**Table of shear modulus, elastic constant C33 and formation energy for crystals that contain arsenic**

For this part of the report, 16 crystals that contain arsenic were calculated with PET-MAD-S 1.6 in UPET, and their shear modulus, elastic constant C33 and formation energy are given in the table.

<table>
<tr><th>crystal</th><th>shear modulus (GPa)</th><th>C33 (GPa)</th><th>formation energy (eV/atom)</th></tr>
<tr><td>K2LiAs (P6_3/mmc)</td><td>11</td><td>18</td><td>-0.56</td></tr>
<tr><td>Cs2AgAsBr6 (P4/mmm)</td><td>12</td><td>33</td><td>-1.24</td></tr>
<tr><td>Li2AlCuAs2 (R3m)</td><td>29</td><td>42</td><td>-0.56</td></tr>
<tr><td>Na2Be2SbAs (P-6m2)</td><td>29</td><td>43</td><td>-0.38</td></tr>
<tr><td>Li2Be2SbAs (P-6m2)</td><td>29</td><td>51</td><td>-0.36</td></tr>
<tr><td>CsMg4AsN2 (P4/mmm)</td><td>27</td><td>70</td><td>-0.58</td></tr>
<tr><td>ZnCdPb2As4 (I-4)</td><td>23</td><td>73</td><td>-0.09</td></tr>
<tr><td>BaAgAs (P6_3/mmc)</td><td>33</td><td>76</td><td>-0.96</td></tr>
<tr><td>MgSnAsP (R3m)</td><td>21</td><td>87</td><td>-0.31</td></tr>
<tr><td>Zn6As3P (R-3m)</td><td>30</td><td>120</td><td>-0.07</td></tr>
<tr><td>TaZn2BAs4 (I-4)</td><td>29</td><td>123</td><td>-0.03</td></tr>
<tr><td>Ga2AsP (P3m1)</td><td>45</td><td>159</td><td>-0.47</td></tr>
<tr><td>ScAlIn4As2N4 (P3m1)</td><td>30</td><td>180</td><td>-0.34</td></tr>
<tr><td>Al2GaAsN2 (I-4m2)</td><td>65</td><td>200</td><td>-0.68</td></tr>
<tr><td>TaAs (I4_1md)</td><td>92</td><td>215</td><td>-0.63</td></tr>
<tr><td>Nb2AsP (P-6m2)</td><td>110</td><td>352</td><td>-0.96</td></tr>
</table>

Of all the crystals in the table, Nb2AsP had the highest elastic constant C33 (352 GPa), and K2LiAs had the lowest elastic constant C33 (18 GPa). When the crystals were compared, those with a higher elastic constant C33 mostly also had a higher shear modulus. An exception to this was MgSnAsP: its elastic constant C33 (87 GPa) was higher than that of Li2AlCuAs2 (42 GPa), but its shear modulus (21 GPa) was lower than that of Li2AlCuAs2 (29 GPa). Splitting the table into the 3 crystals that contain lithium and the rest gave a mean elastic constant C33 of 37 GPa for the first group and 133 GPa for the second.